Crystals of two elements, calculated Fermi velocities

This page collects calculated Fermi velocities for 9 crystals of two elements. The calculations used AM05 in ABINIT 10.8.3. We did not relax the structures again here. They had already been relaxed with PBEsol. Mean atomic masses were not calculated. They were taken from the formulas.

<table>
<tr><th>crystal</th><th>structure</th><th>mean Fermi velocity (×10⁵ m/s)</th><th>mean atomic mass (u)</th></tr>
<tr><td>GePb</td><td>I-4m2</td><td>11.810</td><td>139.91</td></tr>
<tr><td>InSb</td><td>Immm</td><td>12.300</td><td>118.29</td></tr>
<tr><td>PtSi</td><td>CsCl type</td><td>9.771</td><td>111.58</td></tr>
<tr><td>PtSi</td><td>zinc blende</td><td>9.569</td><td>111.58</td></tr>
<tr><td>CuRh</td><td>WC type</td><td>2.416</td><td>83.23</td></tr>
<tr><td>CoRh</td><td>WC type</td><td>3.356</td><td>80.92</td></tr>
<tr><td>AlRh</td><td>WC type</td><td>5.011</td><td>64.95</td></tr>
<tr><td>FeCo</td><td>CsCl type</td><td>3.637</td><td>57.39</td></tr>
<tr><td>SiGe</td><td>I-4m2</td><td>13.196</td><td>50.36</td></tr>
</table>

The Fermi velocity ranges from 2.416 ×10⁵ m/s for CuRh to 13.196 ×10⁵ m/s for SiGe. In these crystals, mean atomic mass and Fermi velocity do not appear to be related in any clear way. Among the entries, 3 contain rhodium. Their Fermi velocity averages 3.594 ×10⁵ m/s, while the other crystals average 10.047 ×10⁵ m/s.